Table of maximum zone-centre phonon frequency without LO shift and lattice parameter a for crystals of space group P2_1

Each row gives the maximum zone-centre phonon frequency without LO shift and lattice parameter a of one of 11 crystals of space group P2_1, as calculated with PBE in VASP.

```
crystal,"max. phonon at Γ, no LO shift (cm⁻¹)",a (Å)
FeNiSi2,441.2,4.4540
CoIrSiGe,378.9,4.7049
GaRu2P,427.1,4.7797
HfWO4,738.3,5.0796
LuNbO4,741.7,5.1734
SiGeN2O,965.8,5.4096
TiSiN2O,928.3,5.6230
Ni2AsPS2,385.5,5.6287
HfSiN2O,937.4,5.8863
Al2GaAsN2,639.4,5.9321
Ru2Sb2TeS,335.1,6.4806
```

Of all entries, SiGeN2O has the highest maximum zone-centre phonon frequency without LO shift, at 965.8 cm⁻¹, and Ru2Sb2TeS the lowest, at 335.1 cm⁻¹. Sorting by maximum zone-centre phonon frequency without LO shift gives no recognisable order in lattice parameter a. The 5 crystals that contain oxygen have a mean maximum zone-centre phonon frequency without LO shift of 862.3 cm⁻¹, the others one of 434.5 cm⁻¹.